With PET-OMAD-S in UPET, the transverse speed of sound and volume per atom were calculated for 8 crystals of space group I4_1/a. The table collects the results.

```
crystal  transverse speed of sound (km/s)  volume per atom (Å³)
CaMoSe4                               1.5                26.253
MoPbO4                                1.9                14.729
GeSnO4                                2.8                10.367
CaMoO4                                2.8                12.757
ZrGeO4                                3.8                10.388
HfSiO4                                3.8                 9.613
VPO4                                  3.9                 8.670
CaMoS4                                2.1                22.862
```

As a tendency, volume per atom drops as transverse speed of sound grows. Entries with a higher transverse speed of sound generally show a smaller volume per atom. For ZrGeO4 and GeSnO4 the tendency is reversed: transverse speed of sound 3.8 km/s against 2.8 km/s, volume per atom 10.388 Å³ against 10.367 Å³, so ZrGeO4 has the higher transverse speed of sound but the larger volume per atom. At the top end of the volume per atom range stands CaMoSe4 with 26.253 Å³. The bottom end is VPO4 with 8.670 Å³.